### Crystals that contain iron: elastic constant C33 and net spin moment per atom

Calculations with PBE in the unnamed code gave the elastic constant C33 and net spin moment per atom shown here. The table contains 11 crystals that contain iron.

| crystal | structure | C33 (GPa) | net moment per atom (μB) |
|---|---|---|---|
| FeO | R-3m | 347.46 | 0.000 |
| FeNi4Ir2Ge | P4/mmm | 312.13 | 0.696 |
| La2AlFeO6 | R-3 | 298.45 | 0.500 |
| AlFe2Co | P4/mmm | 250.31 | 1.480 |
| GaFe2Co | P4/mmm | 249.45 | 1.528 |
| Fe4Co3Ni | I4/mmm | 217.50 | 2.135 |
| ZnFe2Co | P4/mmm | 216.30 | 1.658 |
| InFe2Co | P4/mmm | 212.12 | 1.564 |
| HfFeO3 | R-3 | 192.30 | 0.800 |
| La2FeBiO6 | R-3 | 143.70 | 0.500 |
| FeAgC2O6 | R-3 | 66.24 | 0.500 |

In this table, the elastic constant C33 does not follow the net spin moment per atom in any clear way. The highest elastic constant C33 in the table belongs to FeO, at 347.46 GPa. The lowest belongs to FeAgC2O6, at 66.24 GPa. Consider the series AlFe2Co 250.31 GPa, GaFe2Co 249.45 GPa, InFe2Co 212.12 GPa. One element moves down its group, and the elastic constant C33 falls at every step.